**Calculated gap between filled and empty levels, change in volume per atom and distance to the site's neighbours of point defects in crystals that contain barium**

Listed below are the gap between filled and empty levels, change in volume per atom and distance to the site's neighbours of 14 point defects in crystals that contain barium, as calculated with PBEsol in the unnamed code.

```
crystal    crystal structure                      defect  gap between filled and empty levels (eV)  change in volume (%)  mean distance to neighbours (Å)
Ba3BPO3             P6_3/mmc  Ge-doped, cell of 48 atoms                                     0.000                  0.37                            3.446
Ba2ZrTiO6               Amm2  Sr-doped, cell of 40 atoms                                     2.782                 -0.57                            2.875
Ba4Zr3O10             I4/mmm  Br-doped, cell of 34 atoms                                     0.000                  4.22                            2.826
BaCaW2O8                 I-4  In-doped, cell of 48 atoms                                     0.080                  0.25                            2.554
Ba2ZrSnO6             P4/mmm  Cl-doped, cell of 40 atoms                                     0.000                  4.42                            2.475
Ba2In2O5                Ima2   P-doped, cell of 36 atoms                                     0.251                  3.56                            2.460
BaMgF4                Cmc2_1                    12.5% Cl                                     5.947                 11.13                            2.410
Ba3Nb2O8                R-3m                     12.5% S                                     3.717                  9.86                            2.309
BaY2O4                spinel  Ca-doped, cell of 56 atoms                                     3.396                 -1.27                            2.305
BaZn2O3                 Immm                      25% In                                     0.000                  7.19                            2.197
BaCu2O2             I4_1/amd  Ag-doped, cell of 30 atoms                                     1.307                  1.03                            2.061
Ba2ScNbO6              Fm-3m                    14.3% Ti                                     0.000                 -0.32                            1.981
BaSrTi2O6                R3m   V-doped, cell of 40 atoms                                     0.000                 -1.25                            1.925
Ba2LaRuO6                R-3   N-doped, cell of 30 atoms                                     0.016                  0.35                            1.687
```

No clear relation between change in volume per atom and gap between filled and empty levels is apparent in this table. For Ca-doped BaY2O4 and V-doped BaSrTi2O6, the change in volume per atom is almost identical (-1.27 % against -1.25 %), whereas the gap between filled and empty levels differs clearly (3.396 eV against 0.000 eV).